### Computed maximum atomic spin moment and formation energy of crystals of space group Fm-3m

Each row is one of 8 crystals of space group Fm-3m. The columns hold the maximum atomic spin moment and formation energy. We calculated them in VASP 6.6.1 with PBE+U.

```
crystal,max. spin moment of an atom (μB),formation energy (eV/atom)
Eu3Pd20As6,6.73,-0.522
Ba2MnWO6,4.60,-2.787
Ba2MnMoO6,4.58,-2.690
MnCu6O8,4.39,-1.113
Ba2MnCrO6,2.97,-2.448
Rb3CrF6,2.91,-3.088
K2LiCrF6,2.90,-3.163
Ba2YVO6,0.00,-3.210
```

The formation energy spans a range from -3.210 eV/atom for Ba2YVO6 to -0.522 eV/atom for Eu3Pd20As6. Compare the formation energy with the maximum atomic spin moment. On the whole, a higher formation energy comes with a larger maximum atomic spin moment. Compare MnCu6O8 with Ba2MnWO6. The formation energy is -1.113 eV/atom for MnCu6O8 and -2.787 eV/atom for Ba2MnWO6. By the tendency, you would expect the opposite of what we find: the maximum atomic spin moment of MnCu6O8 is smaller, 4.39 μB against 4.60 μB.